The table lists the effective hole mass, band gap and effective electron mass of 9 crystals that contain sulfur, calculated with PBE in GPAW 26.7.0. The crystal structures had been relaxed beforehand with a different method, r2SCAN+D3(BJ). The mean atomic mass column is derived from the formula, not from the calculations.

```json
[
  {"crystal": "HfS2", "structure": "P6_3mc", "hole mass (mₑ)": 0.8, "band gap (eV)": 1.1, "electron mass (mₑ)": 0.59, "mean atomic mass (u)": 80.87},
  {"crystal": "HfS2", "structure": "CdI2 type", "hole mass (mₑ)": 0.8, "band gap (eV)": 1.0, "electron mass (mₑ)": 0.59, "mean atomic mass (u)": 80.87},
  {"crystal": "WS2", "structure": "R3m", "hole mass (mₑ)": 0.7, "band gap (eV)": 1.0, "electron mass (mₑ)": 0.58, "mean atomic mass (u)": 82.65},
  {"crystal": "ZrS2", "structure": "P6_3mc", "hole mass (mₑ)": 0.9, "band gap (eV)": 0.9, "electron mass (mₑ)": 0.66, "mean atomic mass (u)": 51.78},
  {"crystal": "SnSeS", "structure": "P3m1", "hole mass (mₑ)": 0.8, "band gap (eV)": 0.8, "electron mass (mₑ)": 0.33, "mean atomic mass (u)": 76.58},
  {"crystal": "HfSeS", "structure": "P3m1", "hole mass (mₑ)": 0.3, "band gap (eV)": 0.8, "electron mass (mₑ)": 0.55, "mean atomic mass (u)": 96.51},
  {"crystal": "SiSnSe3S", "structure": "P3m1", "hole mass (mₑ)": 0.5, "band gap (eV)": 0.5, "electron mass (mₑ)": 0.38, "mean atomic mass (u)": 69.29},
  {"crystal": "In4TeSe2S", "structure": "Cm", "hole mass (mₑ)": 0.2, "band gap (eV)": 0.5, "electron mass (mₑ)": 0.11, "mean atomic mass (u)": 97.11},
  {"crystal": "Zr2Sn2SeS7", "structure": "P3m1", "hole mass (mₑ)": 0.3, "band gap (eV)": 0.3, "electron mass (mₑ)": 0.60, "mean atomic mass (u)": 60.27}
]
```

The values of effective hole mass span from 0.9 mₑ for ZrS2 down to 0.2 mₑ for In4TeSe2S. As a tendency, the band gap increases with the effective hole mass. ZrS2 and HfS2 (P6_3mc) are one exception to this tendency: ZrS2 has the larger effective hole mass (0.9 mₑ against 0.8 mₑ), yet its band gap is smaller (0.9 eV against 1.1 eV). SnSeS and WS2 also depart from the tendency. Although SnSeS has the larger effective hole mass of the two (0.8 mₑ against 0.7 mₑ), its band gap of 0.8 eV is smaller than the 1.0 eV found for WS2. The 5 crystals that contain selenium have a mean effective hole mass of 0.4 mₑ. The others have a mean effective hole mass of 0.8 mₑ.